## Calculated outward shift of the neighbours, maximum shift of a host atom and gap between filled and empty levels of point defects in crystals that contain nitrogen

Listed are 20 point defects in crystals that contain nitrogen together with their outward shift of the neighbours, maximum shift of a host atom and gap between filled and empty levels. The values were calculated in the unnamed code with r2SCAN.

| crystal | crystal structure | defect | mean outward shift of neighbours (Å) | max. shift of a host atom (Å) | gap between filled and empty levels (eV) |
|---|---|---|---|---|---|
| AlGa2In3N6 | Cm | Ga vacancy (site 2 of 2), cell of 35 atoms | 0.268 | 0.31 | 0.165 |
| GaN | zinc blende | Ga vacancy, cell of 31 atoms | 0.186 | 0.19 | 0.638 |
| SiGe2Sn3N8 | Pm | Sn-on-Ge antisite (site 1 of 2), cell of 28 atoms | 0.144 | 0.17 | 1.543 |
| Si3N4 | P6_3/m | Si vacancy, cell of 41 atoms | 0.125 | 0.21 | 0.000 |
| Ta3NbN4 | Cmm2 | Nb vacancy, cell of 31 atoms | 0.091 | 0.14 | 0.000 |
| GaAlN2 | Cm | Ga-on-Al antisite (site 2 of 3), cell of 36 atoms | 0.049 | 0.06 | 3.401 |
| Y3Al2GaIn2N8 | Cm | Y-on-In antisite (site 2 of 2), cell of 32 atoms | 0.048 | 0.38 | 1.794 |
| Li2MnN2 | P-3m1 | N vacancy, cell of 44 atoms | 0.046 | 0.06 | 0.000 |
| ScAlN2 | C2/m | N vacancy (next to 2 Al and 4 Sc), cell of 23 atoms | 0.036 | 0.12 | 0.000 |
| AlGa5As4N2 | P3m1 | Ga-on-As antisite (site 3 of 4), cell of 48 atoms | -0.010 | 0.07 | 0.000 |
| AlGa6P4N3 | R3m | N vacancy (site 2 of 3), cell of 55 atoms | -0.015 | 0.35 | 0.000 |
| Al5In3N8 | Pm | N vacancy (site 2 of 8), cell of 31 atoms | -0.055 | 0.24 | 0.000 |
| AlIn3N4 | P3m1 | N vacancy (site 3 of 4), cell of 31 atoms | -0.077 | 0.10 | 0.000 |
| Si2Ge3SnN8 | R3m | N vacancy (next to 3 Ge and 1 Sn), cell of 27 atoms | -0.085 | 0.40 | 0.000 |
| SiGe4SnN8 | I-4 | Si-on-Ge antisite, cell of 28 atoms | -0.094 | 0.11 | 2.225 |
| Sc3Al2GaN6 | R3 | Ga-on-Sc antisite, cell of 24 atoms | -0.111 | 0.13 | 3.204 |
| Ga3InN4 | P6_3mc | Ga-on-In antisite, cell of 48 atoms | -0.154 | 0.15 | 1.579 |
| SiGeSnN4 | Pm | Ge-on-Sn antisite (site 1 of 2), cell of 28 atoms | -0.168 | 0.27 | 2.201 |
| Ga3AsN2 | Cmc2_1 | As vacancy, cell of 35 atoms | -0.176 | 0.48 | 0.000 |
| Al2GaInN4 | P-42m | Al-on-In antisite, cell of 32 atoms | -0.197 | 0.20 | 2.504 |

Of all entries, the outward shift of the neighbours is largest for the Ga vacancy in AlGa2In3N6 and smallest for the Al-on-In antisite in Al2GaInN4, the values being 0.268 Å and -0.197 Å respectively. The values of the outward shift of the neighbours and of the gap between filled and empty levels appear largely unrelated in the present selection.